Recorded below are the density of states near the Fermi level, lattice parameter b and lattice parameter c of 16 crystals of space group P2/m. Every value was calculated with rVV10 using the unnamed plane-wave code.

```
crystal,DOS within 0.2 eV of the Fermi level (states/eV per atom),b (Å),c (Å)
VSnTe4,0.79,3.8710,7.531
HfSnTe2Se2,0.43,3.8844,7.223
PtWTe4,0.62,3.8477,7.202
TaMoTe4,0.61,3.6802,7.019
VPtTe4,0.62,3.9352,6.979
ZrMoTe4,0.75,3.7991,6.810
ZrHfTe2Se2,0.16,3.9045,6.754
PtWSe4,0.56,3.6123,6.647
MoSnS4,0.38,3.5185,6.606
TiVTe4,0.58,3.7669,6.595
PtWSe2S2,0.56,3.4988,6.521
IrRuSe4,1.06,3.6742,6.436
NbPtSe4,0.62,3.7092,6.409
GeSeS,0.21,3.5884,6.218
ZrMoS4,0.59,3.4747,6.052
ZrWS4,0.59,3.4592,6.014
```

The density of states near the Fermi level and the lattice parameter b show no evident connection here. No crystal in the table exceeds IrRuSe4 in density of states near the Fermi level (1.06 states/eV per atom), and none falls below ZrHfTe2Se2 (0.16 states/eV per atom).